Density of states near the Fermi level and distance to the site's neighbours for point defects in crystals that contain titanium

I computed density of states near the Fermi level and distance to the site's neighbours for 14 point defects in crystals that contain titanium with PBE, using VASP 6.6.1. The results are in the table.

| crystal | crystal structure | defect | DOS within 0.4 eV of the Fermi level (states/eV per atom) | mean distance to neighbours (Å) |
|---|---|---|---|---|
| Ti3Ta3Al2C4 | P-3m1 | 25% Ga | 0.3 | 2.973 |
| TiNb2Mo5 | Cm | 5% Ta, −2.4% biaxial strain in the (001) plane | 0.7 | 2.943 |
| Ti | hcp | 2.78% Mg | 1.3 | 2.931 |
| ZrTiSi4 | Amm2 | 20% Sc | 0.3 | 2.798 |
| TiAlCoNi | P4mm | 25% W | 0.8 | 2.760 |
| Zr3Ti4PdSi8 | Pm | 25% Sc | 0.6 | 2.751 |
| ZrHf3Ti2N6 | Pm | S-doped, cell of 24 atoms | 0.4 | 2.438 |
| Ti3WC4 | R-3m | Hf-doped, cell of 32 atoms | 0.3 | 2.233 |
| Hf4TiN5 | R-3m | 20% C | 0.3 | 2.219 |
| HfTi2CN2 | P3m1 | 12.5% Nb, +1% biaxial strain in the (0001) plane | 0.4 | 2.206 |
| Ti4WC5 | R-3m | 20% N | 0.3 | 2.194 |
| TiNb2MoN4 | P-3m1 | W-doped, cell of 32 atoms | 0.4 | 2.160 |
| Ti5C2N3 | I4/mmm | 10% W | 0.4 | 2.150 |
| TiCrN2 | P4/mmm | 25% Fe | 0.4 | 2.138 |

- The distance to the site's neighbours ranges from 2.138 Å for TiCrN2 with 25% Fe to 2.973 Å for Ti3Ta3Al2C4 with 25% Ga.
- In this table the density of states near the Fermi level does not follow the distance to the site's neighbours in any clear way.
- I split the table: 6 crystals contain nitrogen, with a mean distance to the site's neighbours of 2.219 Å. The rest have a mean of 2.698 Å.